Table of surface energy, work function and mean nearest-neighbour distance: films that contain silicon

This table holds calculated surface energy, work function and mean nearest-neighbour distance for 11 films that contain silicon. The calculations were done in VASP 6.6.1 at the PBEsol level.

\begin{tabular}{lrrrrr}
\hline
crystal & crystal structure & film & surface energy (J/m²) & work function (eV) & mean nearest-neighbour distance (Å) \\
\hline
HfTiSi4(110) & F222 & 4.2 Å & 2.130 & 3.65 & 2.46 \\
WSi2(101) & I4/mmm & 5.9 Å & 2.508 & 5.05 & 2.53 \\
CoIrSiGe(001) & P2\_1 & 4.7 Å & 1.447 & 4.73 & 2.37 \\
Ni2Si(100) & Pnma & 9.8 Å & 2.121 & 4.74 & 2.29 \\
TaSiC2(11-20) & P6\_3mc & 6.4 Å & 2.050 & 4.02 & 1.89 \\
NdRh2Si2(100) & I4/mmm & 6.0 Å & 2.043 & 4.10 & 2.50 \\
HfPdSi(001) & Pnma & 3.8 Å & 2.433 & 3.68 & 2.46 \\
TiSi2(010) & Fddd & 12.3 Å & 2.189 & 4.64 & 2.50 \\
CoNiIrSi6(100) & I4mm & 3.8 Å & 1.625 & 4.66 & 2.30 \\
Ti2SiGe(010) & Cmmm & 4.3 Å & 1.124 & 3.71 & 2.61 \\
WSiGe(110) & P4/mmm & 9.2 Å & 2.192 & 4.50 & 2.55 \\
\hline
\end{tabular}

Knowing the surface energy of a crystal in this table tells little about its mean nearest-neighbour distance. With a surface energy of 2.050 J/m² for TaSiC2(11-20) and 2.043 J/m² for NdRh2Si2(100), the two are almost equal in surface energy. Their mean nearest-neighbour distance, however, differs clearly: 1.89 Å against 2.50 Å.